### Formation energy and volume per atom of crystals that contain germanium

I ran SevenNet-0 calculations in SevenNet for 11 crystals that contain germanium and collected their formation energy and volume per atom in the table below.

```
crystal,structure,formation energy (eV/atom),volume per atom (Å³)
Hf3GeO8,Cm,-3.052,13.4
ZrHf2GeO8,Cm,-2.988,14.1
Ge3N4,I-43d,-0.064,11.6
Li4Zn2SiGeO8,Pm,-2.114,10.9
Ti3Co2NiSiGe2,Pm,-0.732,13.6
PtIrSiGe,Pm,-0.591,15.8
ZnGeO3,C2/m,-1.578,11.7
TiSiGe,Fdd2,-0.507,15.1
Cu4SiGeO8,I-4m2,-1.210,11.3
Ta8Nb2Ge5,C2/m,-0.138,18.0
BaGeO3,P2_12_12_1,-2.341,17.8
```

Within this table, the volume per atom does not follow the formation energy in either direction. I split the table into the 6 crystals that contain oxygen and the remainder. The mean formation energy is -2.214 eV/atom in the first group and -0.406 eV/atom in the second. No crystal in the table exceeds Ge3N4 in formation energy (-0.064 eV/atom), and none falls below Hf3GeO8 (-3.052 eV/atom).